Crystals of three elements and their volume per atom and density

In this section we compare 14 crystals of three elements. With PBE in VASP 6.6.1, we calculate their volume per atom and density, which the table lists. The mean atomic mass does not come from the calculations. It follows directly from the chemical formula.

| crystal | mean atomic mass (u) | volume per atom (Å³) | density (g/cm³) |
|---|---|---|---|
| KSiH (P4mm) | 22.7 | 17.8 | 2.1 |
| Li3ZrN2 (P-6m2) | 23.3 | 14.4 | 2.7 |
| Na4TiO3 (P6/mmm) | 23.5 | 23.4 | 1.7 |
| ZrAl3N4 (Pm-3m) | 28.5 | 9.9 | 4.8 |
| ZnSiCl (P4/nmm) | 43.0 | 19.9 | 3.6 |
| Ga2CdO3 (P4/mmm) | 50.0 | 11.9 | 7.0 |
| Cu3SbS4 (I-42m) | 55.1 | 20.0 | 4.6 |
| Zn4SnN (P4/mmm) | 65.7 | 17.1 | 6.4 |
| Ca3IrSi (Pm-3m) | 68.1 | 31.1 | 3.6 |
| LaRhGe3 (I4mm) | 91.9 | 20.2 | 7.5 |
| CsLaGe (R-3m) | 114.8 | 40.2 | 4.7 |
| BiSb4O (F-43m) | 118.7 | 27.5 | 7.2 |
| Hf2NbI (P4/mmm) | 144.2 | 23.8 | 10.1 |
| HfPb5O2 (P-4m2) | 155.8 | 27.5 | 9.4 |

Most crystals follow one pattern here: the larger the volume per atom, the higher the mean atomic mass. Na4TiO3 does not follow this trend. Its volume per atom is larger than that of Zn4SnN (23.4 Å³ against 17.1 Å³), but its mean atomic mass is lower (23.5 u against 65.7 u).

We find a further exception in KSiH and ZrAl3N4. Although KSiH has the larger volume per atom (17.8 Å³ for KSiH, 9.9 Å³ for ZrAl3N4), its mean atomic mass of 22.7 u is lower than the 28.5 u of ZrAl3N4. At 40.2 Å³, the volume per atom of CsLaGe is the largest volume per atom in the table. The smallest volume per atom belongs to ZrAl3N4, with 9.9 Å³. With a volume per atom of 23.4 Å³ for Na4TiO3 and 23.8 Å³ for Hf2NbI, the two crystals are almost equal in this respect, yet the mean atomic mass is 23.5 u for Na4TiO3 and 144.2 u for Hf2NbI.